# Maximum shift of a host atom, density of states near the Fermi level and outward shift of the neighbours of point defects in crystals that contain rhenium

For 13 point defects in crystals that contain rhenium I computed the maximum shift of a host atom, density of states near the Fermi level and outward shift of the neighbours with PBEsol in VASP, and the results are collected in the table below.

| crystal | crystal structure | defect | max. shift of a host atom (Å) | DOS within 0.4 eV of the Fermi level (states/eV per atom) | mean outward shift of neighbours (Å) |
|---|---|---|---|---|---|
| ReW2O9 | Cmmm | O vacancy (site 2 of 4), cell of 23 atoms | 0.36 | 0.3 | 0.18 |
| VReB4 | P-6m2 | B vacancy (site 1 of 2), cell of 23 atoms | 0.26 | 0.4 | 0.25 |
| Re3As2S3 | P-62m | As-on-Re antisite, cell of 24 atoms | 0.19 | 0.6 | 0.09 |
| ScTaZnRe | F-43m | Sc-on-Re antisite, cell of 32 atoms | 0.14 | 0.7 | 0.10 |
| AlRe2 | I4/mmm | Al-on-Re antisite, cell of 27 atoms | 0.11 | 0.4 | 0.01 |
| Ba2ReWO6 | Fm-3m | Ba vacancy, cell of 29 atoms | 0.11 | 0.4 | 0.01 |
| AlRe2B2 | Cmmm | Al vacancy, cell of 24 atoms | 0.10 | 0.3 | -0.01 |
| AlGaNi4Re2 | C2/m | Re-on-Ga antisite, cell of 32 atoms | 0.09 | 1.1 | 0.00 |
| Re3WB8 | Imm2 | B vacancy (site 4 of 4), cell of 23 atoms | 0.07 | 0.3 | 0.04 |
| RuReB4 | P-6m2 | B vacancy (site 2 of 2), cell of 23 atoms | 0.05 | 0.3 | -0.04 |
| Ru3Re | P6_3/mmc | Re vacancy, cell of 23 atoms | 0.04 | 0.9 | -0.01 |
| Re3MoTe4S4 | R3m | S vacancy (next to 3 Re), cell of 23 atoms | 0.04 | 0.4 | -0.03 |
| Re | hcp | Re vacancy, cell of 35 atoms | 0.04 | 0.9 | -0.02 |

As a rough rule in this table, the outward shift of the neighbours is larger for crystals whose maximum shift of a host atom is larger, although not every pair follows it. The trend breaks for the Al vacancy in AlRe2B2 relative to the B vacancy in Re3WB8, where a larger maximum shift of a host atom (0.10 Å rather than 0.07 Å) comes with an outward shift of the neighbours that is smaller, namely -0.01 Å rather than 0.04 Å. The same happens with the B vacancy in RuReB4 and the Re vacancy in Ru3Re, where the B vacancy in RuReB4 has a larger maximum shift of a host atom of 0.05 Å against 0.04 Å for the Re vacancy in Ru3Re and still ends up with a smaller outward shift of the neighbours, -0.04 Å as opposed to -0.01 Å.